# Calculated density and volume per atom of crystals of space group I4/mmm

For 13 crystals of space group I4/mmm, the density and volume per atom given below were obtained from r2SCAN calculations performed with the unnamed code. The values of the mean atomic mass derive from the formula of each crystal, not from the calculations.

| crystal | density (g/cm³) | volume per atom (Å³) | mean atomic mass (u) |
|---|---|---|---|
| Ga2BC2 | 5.31 | 10.9 | 34.86 |
| Al4Cu | 3.85 | 14.8 | 34.29 |
| SrGa4 | 5.81 | 20.9 | 73.30 |
| In5Sb3 | 7.20 | 27.1 | 117.42 |
| ZrTa2Nb2N5 | 10.69 | 11.0 | 70.90 |
| TaCo2Si2 | 9.47 | 12.4 | 71.00 |
| AlCu2 | 6.93 | 12.3 | 51.36 |
| Al3Fe4 | 5.67 | 12.7 | 43.48 |
| CaCu2 | 5.14 | 18.0 | 55.72 |
| MgPd3 | 9.36 | 15.2 | 85.89 |
| Sc3BN4 | 3.99 | 10.5 | 25.21 |
| V7Ni | 6.73 | 12.8 | 51.91 |
| FePd4Pt3 | 14.95 | 14.8 | 133.35 |

The data suggest that the density is generally higher in crystals whose mean atomic mass is higher. An exception is In5Sb3: its mean atomic mass (117.42 u) is higher than that of ZrTa2Nb2N5 (70.90 u), yet its density (7.20 g/cm³) is lower than that of ZrTa2Nb2N5 (10.69 g/cm³). Heavier atoms would by themselves raise the density of In5Sb3. However, its volume per atom of 27.1 Å³, compared with 11.0 Å³ for ZrTa2Nb2N5, more than compensates, and as density is the mean atomic mass divided by the volume per atom, In5Sb3 ends up the less dense crystal. The density is highest for FePd4Pt3 (14.95 g/cm³) and lowest for Al4Cu (3.85 g/cm³).